### Films that contain nitrogen: ionisation energy, mean nearest-neighbour distance, electron affinity and minimum direct gap

Here we look at 12 films that contain nitrogen. For each one, PBEsol calculations in Quantum ESPRESSO gave the ionisation energy, mean nearest-neighbour distance, electron affinity and minimum direct gap shown in the table.

```
crystal,crystal structure,film,ionisation energy (eV),mean nearest-neighbour distance (Å),electron affinity (eV),minimum direct gap (eV)
CaLiN(010),Pnma,7.3 Å,3.1,2.0556,2.30,0.91
Na3PN2O6(010),Imm2,5.2 Å,5.1,1.6011,2.66,2.53
YScInN3(110),I4mm,4.7 Å,3.6,2.2053,3.00,0.61
Mg3BN3(110),P4/mmm,4.4 Å,4.2,1.7520,3.25,1.34
MgSiN2(11-20),R3m,7.7 Å,4.8,1.7709,3.29,1.55
Al2B2PN3(010),Cm,6.7 Å,5.0,1.5992,3.33,1.72
Al4N3F3(100),C2,4.1 Å,4.5,1.8641,3.98,0.64
ZnSiN2(11-20),P3m1,7.6 Å,5.2,1.7639,4.13,1.12
GaN(110),zinc blende,9.6 Å,5.8,1.9052,4.25,1.66
Al2Ga5In3N10(11-20),–,"8 Å, Al at the surface",5.6,1.9148,4.55,1.02
CdSiN2(11-20),R3m,6.3 Å,5.3,1.8081,4.59,0.81
Ti2InN3(10-10),P-3m1,5.3 Å,5.6,1.8753,4.69,1.14
```

Start with the extremes: the mean nearest-neighbour distance is largest for YScInN3(110), at 2.2053 Å, and smallest for Al2B2PN3(010), at 1.5992 Å. Compare the mean nearest-neighbour distance and minimum direct gap columns: a larger mean nearest-neighbour distance tends to go with a smaller minimum direct gap. An exception is GaN(110): its mean nearest-neighbour distance is larger than that of ZnSiN2(11-20) (1.9052 Å against 1.7639 Å), yet its minimum direct gap is larger (1.66 eV against 1.12 eV).